**Results for hydrogen interstitials in crystals that contain oxygen: maximum shift of a host atom and maximum gap near the Fermi level**

For 10 hydrogen interstitials in crystals that contain oxygen we calculated the maximum shift of a host atom and maximum gap near the Fermi level with PBEsol in VASP 6.6.1, and the results are in the table below.

```
crystal    crystal structure                                                                     defect  max. shift of a host atom (Å)  max. gap near the Fermi level (eV)
NaSn2BiO6                 R3                                           H interstitial, cell of 31 atoms                          0.579                               1.909
ZnO              zinc blende                                           H interstitial, cell of 33 atoms                          0.395                               0.523
SnO2                P4_2/mnm                                           H interstitial, cell of 25 atoms                          0.388                               1.064
Al2SiO5                 Cmcm                                           H interstitial, cell of 49 atoms                          0.328                               5.399
SiGeSn2O8               Cmmm                                           H interstitial, cell of 25 atoms                          0.306                               1.502
MgZnCdO3                  Cm  H interstitial, +1% biaxial strain in the (11-20) plane, cell of 25 atoms                          0.224                               0.721
Si3SnO8                 Cmmm                                           H interstitial, cell of 25 atoms                          0.200                               3.444
YTaO4                   P2/c                                           H interstitial, cell of 25 atoms                          0.189                               3.872
Mg3MnO4                Pm-3m                                           H interstitial, cell of 33 atoms                          0.184                               0.552
W3MoO12                   P4                                           H interstitial, cell of 33 atoms                          0.164                               0.820
```

The H interstitial in NaSn2BiO6 comes out with the largest maximum shift of a host atom, at 0.579 Å, while the H interstitial in W3MoO12 has the smallest maximum shift of a host atom, at 0.164 Å. In this table the maximum shift of a host atom and the maximum gap near the Fermi level do not seem to be related in any clear way. Looking at the 4 crystals that contain tin, their maximum shift of a host atom averages 0.368 Å. The other crystals average 0.247 Å.